Effective hole mass, effective electron mass and volume per atom across crystals that contain bismuth

What we had here were 10 crystals that contain bismuth, and for each of them we calculated the effective hole mass, effective electron mass and volume per atom with PBEsol, using VASP.

```
crystal         structure  hole mass (mₑ)  electron mass (mₑ)  volume per atom (Å³)
BaLiBi              P-6m2            0.08                 0.1                  32.6
NaBiS2           I4_1/amd            0.13                 0.1                  22.9
NbRuBi       half-Heusler            0.65                 0.3                  20.2
SrTa2Bi2O9         I4/mmm            1.52                 0.4                  13.4
Ga2BiN3                Cm            1.42                 0.4                  13.6
NbBiO4           I4_1/amd            0.64                 0.5                  15.5
Na2NbBiO6             R-3            3.60                 0.5                  12.5
LiZr2BiS6            Pmm2            1.09                 0.6                  25.4
Al3BiO6                Pm            1.18                 0.8                  14.2
La3In4BiO12            Pm            2.60                 1.2                  13.9
```

Crystals whose volume per atom was larger usually had an effective hole mass that was smaller, with some exceptions. An exception we marked was LiZr2BiS6. Its volume per atom of 25.4 Å³ was larger than the 15.5 Å³ of NbBiO4, but its effective hole mass of 1.09 mₑ came out larger than the 0.64 mₑ of NbBiO4.